## Results: density of states near the Fermi level and formation energy of crystals of space group I4/mcm

The table below lists the density of states near the Fermi level and formation energy of 13 crystals of space group I4/mcm, as calculated with LDA in VASP. No calculation is involved in the mean atomic mass, which is determined by the formula.

```
crystal  DOS within 0.2 eV of the Fermi level (states/eV per atom)  mean atomic mass (u)  formation energy (eV/atom)
TaSb2                                                         0.60                141.49                      -0.121
Ta2Si                                                         0.55                129.99                      -0.573
Hf2Si                                                         0.41                128.35                      -0.793
In2Ag                                                         0.38                112.50                      -0.057
VSb2                                                          0.84                 98.15                      -0.127
In2Cu                                                         0.35                 97.73                      -0.018
In2Ni                                                         0.43                 96.11                      -0.180
MgSb2                                                         0.44                 89.27                      -0.058
Al2Pt                                                         0.40                 83.01                      -0.721
Na2Au                                                         0.29                 80.98                      -0.245
SrRuO3                                                        0.81                 47.34                      -2.212
Fe2B                                                          1.06                 40.83                      -0.429
Al2Cu                                                         0.33                 39.17                      -0.190
```

The densities of states near the Fermi level range from 0.29 states/eV per atom for Na2Au to 1.06 states/eV per atom for Fe2B. Within this set, the density of states near the Fermi level cannot be inferred from the formation energy in any clear way.